**Calculated net spin moment per atom and work function for films with (001) faces**

This entry recorded the net spin moment per atom and work function of 10 films with (001) faces. All values were calculated at the LDA level with CP2K. The geometries used here came from an earlier relaxation with PBEsol.

```
crystal       crystal structure    film  net moment per atom (μB)  work function (eV)
MnSi(001)                 P2_13   9.0 Å                     0.777                 4.3
Fe2Co(001)                 Fmmm   5.9 Å                     2.440                 4.6
FeB4(001)                  Pnnm   9.0 Å                     0.066                 5.6
MgFe2O3(001)             I4/mmm   6.4 Å                     1.329                 3.2
Fe4B3(001)                 C2/c  11.1 Å                     0.958                 4.7
MnGe(001)                 P2_13   9.4 Å                     1.119                 4.2
FeB(001)                   Pnma   7.9 Å                     0.859                 4.9
Co3Se4(001)                C2/m  10.6 Å                     0.000                 5.0
Fe(001)                     bcc   4.3 Å                     2.826                 3.4
Ga3Fe(001)             P4_2/mnm  16.2 Å                     0.123                 4.7
```

The table showed a tendency for crystals of larger work function to have a smaller net spin moment per atom. The tendency did not hold for Fe2Co(001) and MnGe(001). With a larger work function (4.6 eV against 4.2 eV), Fe2Co(001) nevertheless had the larger net spin moment per atom of the two (2.440 μB against 1.119 μB). The tendency did not hold for Fe4B3(001) and MnSi(001) either. Of the two, Fe4B3(001) had the larger work function (4.7 eV, against 4.3 eV for MnSi(001)), and yet the net spin moment per atom of Fe4B3(001), 0.958 μB, was larger than the 0.777 μB of MnSi(001). A mean work function of 5.1 eV was found for the 3 crystals that contain boron, compared with 4.2 eV for the remainder.